## Results for crystals that contain cobalt: maximum atomic spin moment, degree of spin polarisation near the Fermi level and volume per atom

The table below gives the maximum atomic spin moment, degree of spin polarisation near the Fermi level and volume per atom of 14 crystals that contain cobalt. All values were calculated with PBEsol in VASP.

| crystal | max. spin moment of an atom (μB) | degree of spin polarisation (%) | volume per atom (Å³) |
|---|---|---|---|
| Fe3CoB2 (Fmm2) | 1.8 | 4 | 8.6 |
| Nb2CoRu (P4/mmm) | 1.2 | 8 | 14.7 |
| Al5Co2NiCu2 (P4mm) | 0.4 | 12 | 12.0 |
| Fe4Co (C2/m) | 2.4 | 12 | 11.0 |
| Ga2Fe4Co (R-3m) | 2.2 | 20 | 11.4 |
| Fe7Co (P2/m) | 2.4 | 27 | 10.9 |
| MnCoNiPt (Pmmm) | 2.9 | 33 | 11.9 |
| Co4Rh (R-3m) | 1.7 | 40 | 11.2 |
| CoNi3PtGe (P3m1) | 0.8 | 54 | 11.7 |
| Fe3Co2Pt (P4/mmm) | 2.7 | 54 | 11.8 |
| ZnCo3NiCu3 (P-6m2) | 1.5 | 54 | 11.0 |
| Co2NiPt (Pmmm) | 1.7 | 70 | 11.7 |
| CoCu2Pt (Pmmm) | 1.7 | 71 | 12.2 |
| CdCoO2 (Pmc2_1) | 2.5 | 87 | 13.6 |

- We see no clear connection between the degree of spin polarisation near the Fermi level and the maximum atomic spin moment of these crystals.
- Of the crystals in the table, MnCoNiPt has the largest maximum atomic spin moment (2.9 μB) and Al5Co2NiCu2 the smallest (0.4 μB).
- Averaged over the 3 crystals that contain copper, the maximum atomic spin moment is 1.2 μB. The remaining crystals give a mean of 2.0 μB.